# Crystals that contain nitrogen: shear modulus and bulk modulus

For each of 7 crystals that contain nitrogen, the shear modulus and bulk modulus were calculated with PET-OMat-S in UPET and entered in the table below.

```
crystal        structure  shear modulus (GPa)  bulk modulus (GPa)
In5As2N3           I-4m2                27.61               79.47
In5C3N            P6_3mc                49.03               93.71
AlGa4InN6             Cm                96.08              160.18
YAlN2              P-3m1                96.46              177.54
Sc4AlGaIn4N10         Pm                95.00              178.74
Hf3CN2              Immm               158.44              247.62
ZrTi4N5             R-3m               148.18              262.62
```

The shear modulus ranges from 27.61 GPa for In5As2N3 to 158.44 GPa for Hf3CN2. On the whole, the shear modulus is higher where the bulk modulus is higher. An exception is Sc4AlGaIn4N10: its bulk modulus is higher than that of AlGa4InN6 (178.74 GPa against 160.18 GPa), yet its shear modulus is lower (95.00 GPa against 96.08 GPa). Dividing the table by whether the crystals contain indium gives a mean shear modulus of 66.93 GPa for the 4 that do and 134.36 GPa for those that do not.